Each of the 11 crystals of space group Cm in the table was calculated with MACE-MPA-0+D3(BJ) in MACE, and the rows give the resulting formation energy and mean nearest-neighbour distance.

| crystal | formation energy (eV/atom) | mean nearest-neighbour distance (Å) |
|---|---|---|
| LaY2AlO6 | -3.4524 | 2.076 |
| ZrHfTi2O8 | -3.4138 | 1.976 |
| Hf2N2O | -2.3608 | 2.105 |
| GeSn3O8 | -1.7264 | 1.945 |
| Hf2SeS3 | -1.6236 | 2.551 |
| ZnBe3TeSe2S | -0.6434 | 2.234 |
| In4Se3S | -0.5268 | 2.613 |
| Al2GaSbAs2 | -0.2698 | 2.482 |
| In3Sb3Te8Se | -0.2304 | 2.929 |
| Bi3SbTe6 | -0.2251 | 3.071 |
| In4Sb3As | -0.0677 | 2.740 |

Of all crystals in the table, In4Sb3As has the highest formation energy, at -0.0677 eV/atom, and LaY2AlO6 the lowest, at -3.4524 eV/atom. In most pairs of crystals, the one with the larger mean nearest-neighbour distance also has the higher formation energy. Compare LaY2AlO6 with GeSn3O8: although LaY2AlO6 has the larger mean nearest-neighbour distance, 2.076 Å as opposed to 1.945 Å, its formation energy (-3.4524 eV/atom) is lower than that of GeSn3O8 (-1.7264 eV/atom).